The table lists the densities of states near the Fermi level of 9 crystals that contain sodium, calculated with WC in FLEUR. Lattice parameters and atomic positions were fixed at the values from a PBEsol relaxation. The mean atomic mass was obtained from the formula of each crystal, not calculated.

```
crystal       structure  mean atomic mass (u)  DOS within 0.2 eV of the Fermi level (states/eV per atom)
NaAlSi           P4/nmm                  26.0                                                      0.142
Na6SeC            P-6m2                  28.6                                                      0.214
Na2PdH2          I4/mmm                  30.9                                                      0.082
NaAlGe           P4/nmm                  40.9                                                      0.145
Na3Sb              Pmm2                  47.7                                                      0.229
NaCu2       cubic Laves                  50.0                                                      0.277
Na2Li4HgPb       P4/mmm                  60.2                                                      0.425
NaNiTe2            C2/c                  84.2                                                      0.719
NaHg2       cubic Laves                 141.4                                                      0.373
```

Values of density of states near the Fermi level range from 0.082 states/eV per atom for Na2PdH2 to 0.719 states/eV per atom for NaNiTe2. Across the table, a higher density of states near the Fermi level and a higher mean atomic mass generally occur together. Exceptions exist. One is NaAlSi, whose density of states near the Fermi level of 0.142 states/eV per atom is higher than the 0.082 states/eV per atom of Na2PdH2, while its mean atomic mass of 26.0 u is lower than the 30.9 u of Na2PdH2.